Let's start with the table. It has 15 films with (100) faces, and the electron affinity, ionisation energy and band gap for each come from calculations with PBE in GPAW. Before these calculations, the crystal structures had already been relaxed with LDA.

| crystal | crystal structure | film | electron affinity (eV) | ionisation energy (eV) | band gap (eV) |
|---|---|---|---|---|---|
| CO2(100) | P4_12_12 | 9.9 Å | 3.365 | 7.699 | 4.33 |
| ScIn3Te2Se2(100) | – | 8 Å, Se at the surface | 4.549 | 5.407 | 0.86 |
| Bi2TeO2(100) | I4/mmm | 3.9 Å | 3.607 | 4.491 | 0.88 |
| GaTlSe2(100) | I4/mcm | 15.6 Å | 4.902 | 5.393 | 0.49 |
| AlGaO3(100) | C2/m | 17.3 Å | 3.303 | 6.729 | 3.43 |
| Cd2SeS(100) | Pmn2_1 | 8.3 Å | 4.098 | 5.898 | 1.80 |
| HfSnO4(100) | Cmmm | 13.4 Å | 5.978 | 7.501 | 1.52 |
| ScIn3Te4(100) | – | 8 Å, Te at the surface | 4.277 | 4.914 | 0.64 |
| SiSn(100) | Pmma | 16.6 Å, H-capped | 3.752 | 4.385 | 0.63 |
| In4Se3(100) | Pnnm | 12.1 Å | 4.008 | 4.205 | 0.20 |
| Ga2O3(100) | C2/m | 5.9 Å | 4.517 | 6.966 | 2.45 |
| ScIn3Te2S2(100) | – | 8 Å, S at the surface | 4.707 | 5.617 | 0.91 |
| TiSnO4(100) | I-4m2 | 7.6 Å | 4.249 | 7.057 | 2.81 |
| GaIn3Te4(100) | I-42m | 8.2 Å | 4.280 | 4.667 | 0.39 |
| ZrTiO4(100) | I-4m2 | 7.7 Å | 3.623 | 6.711 | 3.09 |

If you sort by ionisation energy, you'll see that the band gap mostly goes up along with it, so a higher ionisation energy tends to come with a larger band gap. Against the trend, HfSnO4(100) has a higher ionisation energy than ZrTiO4(100), 7.501 eV against 6.711 eV, and a band gap that is smaller, 1.52 eV against 3.09 eV. For the band gap, the 7 crystals that contain oxygen give a mean of 2.64 eV, and all the others a mean of 0.74 eV.